Distance to the site's neighbours and substitution energy for a set of iodine-doped crystals

This table contains 16 iodine-doped crystals. Their distance to the site's neighbours and substitution energy were computed with PBEsol in GPAW.

```
crystal	crystal structure	defect	mean distance to neighbours (Å)	substitution energy (eV)
Ba2GeTe2Se2	P2_1/m	I-doped, cell of 28 atoms	3.05	-0.591
GeSb2Te3Se	–	I-doped, sheet, cell of 28 atoms	3.02	-0.188
Cd2Hg2Te3Se	P3m1	I-doped, cell of 32 atoms	3.10	-0.073
Bi2Sb2Te3Se3	C2/m	I-doped, cell of 30 atoms	3.19	0.122
GeSnTeSe	R3m	I-doped, cell of 28 atoms	3.10	0.290
Ge2PBr	–	I-doped, sheet, cell of 32 atoms	2.86	0.317
Ge2TeSe	R3m	I-doped, cell of 32 atoms	3.08	0.388
GeTe	R3m	I-doped, cell of 32 atoms	3.08	0.423
Ga7Te10	R32	I-doped, cell of 34 atoms	2.88	0.427
Zn2TeSe	P3m1	I-doped, cell of 36 atoms	2.81	0.795
AlGaTeS2	Imm2	I-doped, cell of 30 atoms	2.66	0.798
ZnSe2	Pa-3	I-doped, cell of 24 atoms	2.79	0.813
Mn2SeS	R-3m	I-doped, cell of 28 atoms	2.92	0.821
MnSe	R-3m	I-doped, cell of 28 atoms	2.94	0.897
LiGaSe2	Pna2_1	I-doped, cell of 32 atoms	2.80	1.313
ZnGeCS	I2_12_12_1	I-doped, cell of 32 atoms	2.70	2.149
```

Values of substitution energy extend from -0.591 eV, calculated for I-doped Ba2GeTe2Se2, up to 2.149 eV, calculated for I-doped ZnGeCS. In most cases, the distance to the site's neighbours is smaller where the substitution energy is higher. An exception is formed by I-doped MnSe and I-doped Zn2TeSe: I-doped MnSe has the higher substitution energy (0.897 eV against 0.795 eV), yet its distance to the site's neighbours is larger (2.94 Å against 2.81 Å). Defect energies are stated for neutral defects, with atoms exchanged with the pure elements.